Data set: band gap, electron affinity and ionisation energy of sheets that contain bismuth

GPAW 26.7.0 was used with HSE06@PBE to calculate the band gap, electron affinity and ionisation energy of the 7 sheets that contain bismuth tabulated below. The crystal structures had been relaxed beforehand with LDA, not with the method used for these calculations.

| crystal | band gap (eV) | electron affinity (eV) | ionisation energy (eV) |
|---|---|---|---|
| BiSbS3 | 1.20 | 4.92 | 6.1 |
| BiSb3S6 | 1.23 | 4.84 | 6.1 |
| BiSbSe3 | 0.99 | 4.68 | 5.7 |
| BiSb3Se6 | 1.00 | 4.62 | 5.6 |
| GeBi2Te2S2 | 0.58 | 4.59 | 5.2 |
| SnBi2Te4 | 0.91 | 4.08 | 5.0 |
| BiSb3Te6 | 1.09 | 3.97 | 5.1 |

On the whole, electron affinity and ionisation energy rise together: where the electron affinity is larger, the ionisation energy tends to be higher as well. The trend does not hold for SnBi2Te4 and BiSb3Te6. Although SnBi2Te4 has the larger electron affinity of the two (4.08 eV versus 3.97 eV), its ionisation energy of 5.0 eV is lower than that of BiSb3Te6 (5.1 eV). The largest electron affinity in the table belongs to BiSbS3 (4.92 eV), and the smallest to BiSb3Te6 (3.97 eV).